# Table of volume per atom and band gap for crystals that contain phosphorus

The volume per atom and band gap of 9 crystals that contain phosphorus were calculated with PBEsol, using VASP 6.6.1, and are collected in the table.

```
crystal,structure,volume per atom (Å³),band gap (eV)
TaNb2PO10,P-4,12.603,2.856
Si3Sn3P8,Pm,22.945,0.000
ZnAgP,half-Heusler,17.155,0.000
TiWPC,R3m,12.469,0.000
GaInP2N4O2,P1,12.474,3.027
BaCaMg4P4,P2/m,22.928,1.137
SrAg4SbP,R3m,20.815,0.000
AlGa2SbP4,Amm2,20.953,0.000
Al2In2As3P,Pmm2,24.697,0.845
```

In this table the band gap and the volume per atom show no clear relation. The largest volume per atom belongs to Al2In2As3P (24.697 Å³) and the smallest to TiWPC (12.469 Å³).